**Table of net spin moments per atom for crystals that contain cobalt**

These are calculated values, not measured ones: net spin moments per atom for 10 crystals that contain cobalt, computed with HSEsol using the unnamed plane-wave code. Before these calculations, the structures had been relaxed with PBE. The mean atomic mass column needs no calculation, since it is fixed by the formula.

```
crystal              mean atomic mass (u)  net moment per atom (μB)
LaCoO3 (R-3c)                          49                      0.40
CoO (R-3m)                             37                      0.00
CsLiCoF4 (P4/mmm)                      39                      0.43
Be3CoO4 (Amm2)                         19                      0.38
Co2RuO4 (Imma)                         40                      0.39
CoNi3O4 (Cmmm)                         37                      1.12
Li4MnCo3O8 (R-3m)                      24                      0.12
Sc2Co2N3Cl3 (P-6m2)                    36                      0.51
Ba2CoMoO6 (Fm-3m)                      53                      0.30
Cs3CoF6 (Fm-3m)                        57                      0.40
```

CoO sits at the low end with a net spin moment per atom of 0.00 μB, and CoNi3O4 at the high end with 1.12 μB. Sorting by mean atomic mass does not put the net spin moment per atom in any recognizable order.